We report calculated minimum direct gaps for 9 crystals that contain oxygen. Calculations used DD-r2SCANH in VASP 6.6.1. All structures had been relaxed with r2SCAN+rVV10 prior to these calculations. Mean atomic mass is determined by the formula and was not computed.

| crystal | mean atomic mass (u) | minimum direct gap (eV) |
|---|---|---|
| ZnSn3O4 (Amm2) | 60.7 | 3.148 |
| SnO (Pmn2_1) | 67.4 | 3.214 |
| MgSn3O4 (Amm2) | 55.6 | 3.416 |
| GePb5O8 (P-1) | 88.3 | 3.790 |
| AgCNO (Cm) | 37.5 | 4.972 |
| CuCNO (Cm) | 26.4 | 5.350 |
| NaCNO (Cm) | 16.3 | 8.854 |
| CO2 (Pbcn) | 14.7 | 11.870 |
| CO2 (rutile) | 14.7 | 12.330 |

In most cases the mean atomic mass is lower where the minimum direct gap is larger. Compared with ZnSn3O4, GePb5O8 has a larger minimum direct gap (3.790 eV against 3.148 eV), while its mean atomic mass is higher (88.3 u against 60.7 u). The 5 crystals that contain carbon have a mean minimum direct gap of 8.675 eV, against 3.392 eV for the remainder.